We calculated the ionisation energy, electron affinity and minimum direct gap of 14 films with (110) faces. The method was r2SCAN. The program was VASP. The results are collected in the table below. The crystal structures were relaxed before these calculations. This was done with another method, LDA.

```
crystal        crystal structure                    film  ionisation energy (eV)  electron affinity (eV)  minimum direct gap (eV)
RbBr(110)              CsCl type                  22.4 Å                     5.5                     0.8                      4.7
CsRb2Cl3(110)                  –  8 Å, Rb at the surface                     5.9                     0.8                      5.1
SrO(110)               rock salt                   3.6 Å                     3.2                     1.0                      2.2
CaO(110)               rock salt                  13.3 Å                     3.7                     1.1                      2.7
ZrHfO4(110)               I4_1/a                   5.3 Å                     5.3                     1.9                      3.3
ScAlN2(110)               P4/mmm                  12.8 Å                     3.7                     2.1                      1.6
HfO2(110)                 rutile                  13.5 Å                     7.7                     3.4                      4.5
InSb(110)            zinc blende                  11.4 Å                     4.7                     3.9                      1.0
AlSb(110)            zinc blende                  15.2 Å                     5.1                     4.3                      1.5
B5As2P3(110)                   –  8 Å, As at the surface                     5.4                     4.8                      1.7
ZrSnS4(110)                 Imma                   5.1 Å                     6.2                     4.9                      1.4
CdO(110)             zinc blende                  10.6 Å                     5.9                     5.2                      0.6
TiO2(110)               P4_2/mnm                   9.7 Å                     7.8                     6.0                      1.8
CsAg2Cl3(110)                  –  8 Å, Ag at the surface                     7.2                     6.0                      1.3
```

Let us start with the minimum direct gap. CsRb2Cl3(110) has the largest minimum direct gap in the table, at 5.1 eV. CdO(110) has the smallest, at 0.6 eV. There is a tendency in the table. Crystals with a larger minimum direct gap generally show a smaller electron affinity. It holds for most crystals, but not necessarily for all. Not every crystal follows this trend. Compare TiO2(110) with InSb(110). TiO2(110) has the larger minimum direct gap of the two, 1.8 eV against 1.0 eV. Yet its electron affinity is larger, 6.0 eV against 3.9 eV.